Computed density and mean nearest-neighbour distance of crystals of two elements

This table holds density and mean nearest-neighbour distance of 17 crystals of two elements. None of it is measured. I calculated everything with PBE in VASP. I took the mean atomic mass from the formula, not from the calculations.

| crystal | structure | density (g/cm³) | mean nearest-neighbour distance (Å) | mean atomic mass (u) |
|---|---|---|---|---|
| YN | WC type | 5.748 | 2.47 | 51 |
| SnO2 | rutile | 6.611 | 2.09 | 50 |
| PtS2 | Fd-3m | 6.681 | 2.40 | 86 |
| NiAs | Cmc2_1 | 7.636 | 2.43 | 67 |
| MgS | R3m | 2.030 | 2.46 | 28 |
| Ag2Te | P2_1/c | 8.105 | 2.88 | 114 |
| Fe13Co3 | P4/mmm | 8.146 | 2.46 | 56 |
| TiFe | CsCl type | 6.698 | 2.56 | 52 |
| YPb3 | Cu3Au type | 10.035 | 3.46 | 178 |
| Tl3Au | Pm-3n | 11.978 | 3.13 | 203 |
| TiCd | P4/nmm | 6.921 | 2.87 | 80 |
| MnBe2 | P6_3/mmc | 4.838 | 2.16 | 24 |
| LiZn2 | P6_3/mmc | 4.759 | 2.68 | 46 |
| GeC | zinc blende | 5.757 | 1.99 | 42 |
| MoAs | Pnma | 8.617 | 2.55 | 85 |
| V2S5 | Pmmn | 2.183 | 2.14 | 37 |
| Li2Pt | P6_3/mmc | 8.425 | 2.51 | 70 |

Tl3Au has the highest density in the table, 11.978 g/cm³. MgS has the lowest, 2.030 g/cm³. Where the mean atomic mass is higher, the density is mostly higher as well. Compare PtS2 and Fe13Co3. The mean atomic mass of PtS2 is higher (86 u against 56 u), but its density, 6.681 g/cm³, is lower than that of Fe13Co3, 8.146 g/cm³. Why is PtS2 less dense than Fe13Co3 despite heavier atoms? Density is mean atomic mass divided by volume per atom, and each atom of PtS2 occupies more space: 21.476 Å³ against 11.502 Å³. The 3 crystals that contain sulfur have a mean density of 3.631 g/cm³. The others average 7.448 g/cm³.